Calculated Debye temperature and band gap of crystals of space group Fm-3m

What follows is a set of 11 crystals of space group Fm-3m, with the Debye temperature and band gap of each worked out by calculation with PBEsol in VASP 6.6.1.

| crystal | elastic Debye temperature (K) | band gap (eV) |
|---|---|---|
| Ca2HfGeO6 | 554.2 | 4.5 |
| LaLuAl2O6 | 663.6 | 3.2 |
| Ca2AlSbO6 | 697.3 | 2.7 |
| TaAlPb2O6 | 454.3 | 2.6 |
| Rb2TaNbO6 | 601.2 | 1.7 |
| Cs2TeI6 | 104.4 | 1.1 |
| Ba2NiMoO6 | 469.5 | 0.7 |
| Ta3Mo | 275.4 | 0.0 |
| GaPt7 | 259.6 | 0.0 |
| TaW3 | 348.3 | 0.0 |
| Ba2CoWO6 | 402.4 | 0.0 |

A mean band gap of 2.2 eV for the 7 crystals that contain oxygen compares with 0.3 eV for all the others. A higher Debye temperature tends to go with a larger band gap in this table. One pair that breaks the pattern is Ba2CoWO6 and Cs2TeI6. Although Ba2CoWO6 has a higher Debye temperature (402.4 K, compared with 104.4 K for Cs2TeI6), its band gap is smaller (0.0 eV, compared with 1.1 eV).